Point defects in crystals that contain tungsten and their gap between filled and empty levels, defect formation energy, outward shift of the neighbours and maximum shift of a host atom

This update covers 16 point defects in crystals that contain tungsten, with the gap between filled and empty levels, defect formation energy, outward shift of the neighbours and maximum shift of a host atom of each calculated with PBE+D3(BJ) in VASP.

| crystal | crystal structure | defect | gap between filled and empty levels (eV) | defect formation energy (eV) | mean outward shift of neighbours (Å) | max. shift of a host atom (Å) |
|---|---|---|---|---|---|---|
| WTeS | P-3m1 | Te vacancy, −2.25% biaxial strain in the (0001) plane, cell of 23 atoms | 0.11 | 1.666 | -0.1 | 0.127 |
| W2Se3S | C2/m | Se vacancy (site 3 of 3), cell of 23 atoms | 0.42 | 3.013 | -0.1 | 0.095 |
| W2Mo2Se7S | P3m1 | Se-on-W antisite (next to 6 Se), cell of 36 atoms | 0.00 | 4.737 | 0.1 | 0.179 |
| W2MoS6 | Cm | S vacancy (site 5 of 6), cell of 26 atoms | 0.32 | 3.252 | 0.0 | 0.068 |
| W3MoS8 | P-6m2 | W vacancy (site 1 of 2), cell of 47 atoms | 0.00 | 6.429 | 0.0 | 0.076 |
| WMoSe4 | P-3m1 | Se-on-Mo antisite, cell of 36 atoms | 0.00 | 4.897 | 0.1 | 0.193 |
| W3Se2S4 | P3m1 | Se-on-S antisite (site 4 of 4), cell of 36 atoms | 0.74 | 0.579 | 0.0 | 0.032 |
| W4Te3Se5 | P3m1 | Se-on-W antisite (site 2 of 4), cell of 36 atoms | 0.00 | 3.507 | 0.2 | 0.337 |
| WMoO4 | P-6m2 | Mo vacancy, cell of 23 atoms | 0.00 | 6.043 | 0.1 | 0.136 |
| WMoTe2S2 | P3m1 | Mo vacancy (next to 3 S and 3 Te), cell of 35 atoms | 0.00 | 3.889 | 0.0 | 0.202 |
| WMoSeS3 | P3m1 | S-on-Mo antisite, cell of 24 atoms | 0.00 | 5.659 | 0.1 | 0.131 |
| WMoSe2S2 | Pm | Mo-on-W antisite (next to 4 S and 2 Se), cell of 24 atoms | 0.76 | -0.263 | 0.0 | 0.006 |
| WMoS4 | P-3m1 | S vacancy (site 3 of 4), cell of 47 atoms | 0.12 | 3.321 | 0.0 | 0.042 |
| W2TeS3 | P3m1 | S-on-W antisite (next to 3 S and 3 Te), cell of 24 atoms | 0.00 | 3.961 | 0.1 | 0.117 |
| W3MoSe7S | P3m1 | Se vacancy (site 5 of 7), cell of 35 atoms | 0.22 | 3.033 | 0.0 | 0.046 |
| WMo3Se4S4 | P3m1 | Mo vacancy (site 3 of 3), cell of 35 atoms | 0.00 | 5.757 | 0.0 | 0.186 |

As a rough rule here, the higher the defect formation energy, the smaller the gap between filled and empty levels. The trend does not hold for the S vacancy in W2MoS6 compared with the Te vacancy in WTeS. With 3.252 eV against 1.666 eV, the S vacancy in W2MoS6 has the higher defect formation energy, but its gap between filled and empty levels of 0.32 eV is larger than that of the Te vacancy in WTeS, which is 0.11 eV.